# A table of band gaps for crystals of space group Cm

The table below lists the band gaps of 8 crystals of space group Cm, calculated with LDA in VASP 6.6.1. Before these calculations, the structures had been relaxed with a different method, PBEsol. The mean atomic mass column needs no calculation of the crystal. The formula fixes it.

```
crystal      band gap (eV)  mean atomic mass (u)
Al3InN4               2.27                 31.47
HfGe5N4O6             1.46                 43.35
Ge2TeS                0.42                 76.23
Si2Ge                 0.29                 42.93
WSiGe                 0.00                 94.85
Mo4TeSe7              0.00                 88.68
Co2CuAg               0.00                 72.32
CdCu2PbTeS3           0.00                 83.81
```

Compare HfGe5N4O6 and Si2Ge: the mean atomic mass is almost equal (43.35 u against 42.93 u), while the band gap is 1.46 eV against 0.29 eV. Compare the mean atomic mass and band gap columns: a higher mean atomic mass tends to go with a smaller band gap. One pair that goes against it is HfGe5N4O6 (mean atomic mass 43.35 u, band gap 1.46 eV) and Si2Ge (mean atomic mass 42.93 u, band gap 0.29 eV). HfGe5N4O6 has the higher mean atomic mass, yet its band gap is larger.